The electron affinity, ionisation energy and band gap of films with (11-20) faces, as calculated

Listed below are 16 films with (11-20) faces with their electron affinity, ionisation energy and band gap. All values were calculated with PBEsol in SIESTA. The crystal structures had been relaxed with PBE before these calculations were made.

| crystal | crystal structure | film | electron affinity (eV) | ionisation energy (eV) | band gap (eV) |
|---|---|---|---|---|---|
| KBrO3(11-20) | R3m | 12.1 Å | 2.38 | 6.514 | 4.137 |
| CdSnS3(11-20) | R-3 | 13.2 Å | 5.55 | 6.349 | 0.801 |
| MgScGaO4(11-20) | R3m | 8.3 Å | 2.64 | 5.695 | 3.058 |
| GaInP2(11-20) | P3m1 | 6.1 Å | 4.39 | 5.485 | 1.092 |
| ZrSiC2(11-20) | R3m | 9.9 Å | 2.60 | 3.333 | 0.736 |
| BeGeAs2(11-20) | R3m | 7.7 Å | 4.70 | 5.034 | 0.336 |
| AlGa2As3(11-20) | P3m1 | 8.1 Å | 3.97 | 5.094 | 1.126 |
| AgInTe2(11-20) | R3m | 7.0 Å | 4.51 | 5.011 | 0.500 |
| ScZnInO4(11-20) | R3m | 5.2 Å | 3.65 | 5.314 | 1.669 |
| GaInSbP(11-20) | R3m | 4.3 Å | 3.55 | 5.152 | 1.600 |
| HgAs2O6(11-20) | P-31m | 7.4 Å | 4.92 | 6.966 | 2.045 |
| Cs2PtI3Cl3(11-20) | R3m | 16.1 Å | 4.67 | 5.735 | 1.069 |
| SrMg2N2(11-20) | P-3m1 | 3.6 Å | 1.96 | 2.661 | 0.703 |
| ZnSiN2(11-20) | P3m1 | 7.7 Å | 4.12 | 5.234 | 1.116 |
| CaZn2Sb2(11-20) | P-3m1 | 9.0 Å | 3.08 | 3.980 | 0.895 |
| AlGaAsN(11-20) | R3m | 7.1 Å | 4.05 | 4.843 | 0.793 |

The ionisation energy is highest for HgAs2O6(11-20) (6.966 eV) and lowest for SrMg2N2(11-20) (2.661 eV). The band gap and the ionisation energy broadly rise together: the crystals with a larger band gap mostly have a higher ionisation energy. Against this tendency, GaInSbP(11-20) has a larger band gap than CdSnS3(11-20) (1.600 eV against 0.801 eV) and still a lower ionisation energy (5.152 eV against 6.349 eV). The mean ionisation energy is 6.122 eV among the 4 crystals that contain oxygen and 4.826 eV among the others.